# A table of minimum direct gap, mean nearest-neighbour distance, surface energy and ionisation energy for films that contain germanium

Here, 15 films that contain germanium are listed with their minimum direct gap, mean nearest-neighbour distance, surface energy and ionisation energy. Each value was computed with r2SCAN in VASP.

```
crystal            crystal structure    film  minimum direct gap (eV)  mean nearest-neighbour distance (Å)  surface energy (J/m²)  ionisation energy (eV)
Cu2GeS3(010)                      Cc  16.7 Å                    0.697                               2.2351                   0.48                     5.2
ZrGeO4(001)                   I4_1/a   5.3 Å                    4.439                               1.8319                   1.11                     7.7
Ge2TeSe(010)                      Cm  12.1 Å                    1.003                               2.5886                   0.31                     5.0
CdCu2GeSe4(100)                I-42m   5.7 Å                    1.013                               2.3378                   0.66                     5.4
Ga2GeS(110)                    I-42d   4.0 Å                    1.842                               2.3578                   0.51                     5.4
MgGeN2(11-20)                    R3m   8.0 Å                    1.015                               1.8533                   1.34                     5.1
CdGeP2(110)                    I-42d   8.1 Å                    1.220                               2.3519                   0.72                     5.6
Si2GeN4(010)                  P2_1/m   4.4 Å                    1.016                               1.6913                   2.88                     6.1
GeSnTe2(010)                      Cm  10.7 Å                    0.797                               2.7959                   0.30                     4.9
TiGeO4(100)                    I-4m2   5.6 Å                    2.792                               1.8229                   0.88                     7.0
MgGeP2(110)                    I-42d   4.1 Å                    1.680                               2.2733                   0.70                     5.9
Ge6TeSe5(010)                     Cm  17.8 Å                    0.817                               2.5472                   0.30                     5.0
SiGeO4(001)                   P2_1/c   9.4 Å                    3.342                               1.7233                   1.91                     7.5
Ge5C(11-20)                     P3m1   3.8 Å                    0.850                               2.1487                   0.58                     4.8
Ge2SnTe2Se(11-20)               P3m1   6.3 Å                    1.016                               2.6419                   0.36                     5.1
```

- The table spans values of the ionisation energy from 4.8 eV to 7.7 eV. The top value is found for ZrGeO4(001). The bottom value is found for Ge5C(11-20).
- In most cases, a higher ionisation energy goes with a larger minimum direct gap.
- Comparing Cu2GeS3(010) and Ge2TeSe(010) shows an exception. The ionisation energy is higher for Cu2GeS3(010) (5.2 eV) than for Ge2TeSe(010) (5.0 eV). The minimum direct gap, however, is smaller for Cu2GeS3(010) (0.697 eV) than for Ge2TeSe(010) (1.003 eV).
- The 3 crystals that contain oxygen have a mean ionisation energy of 7.4 eV. The other crystals have a mean ionisation energy of 5.3 eV.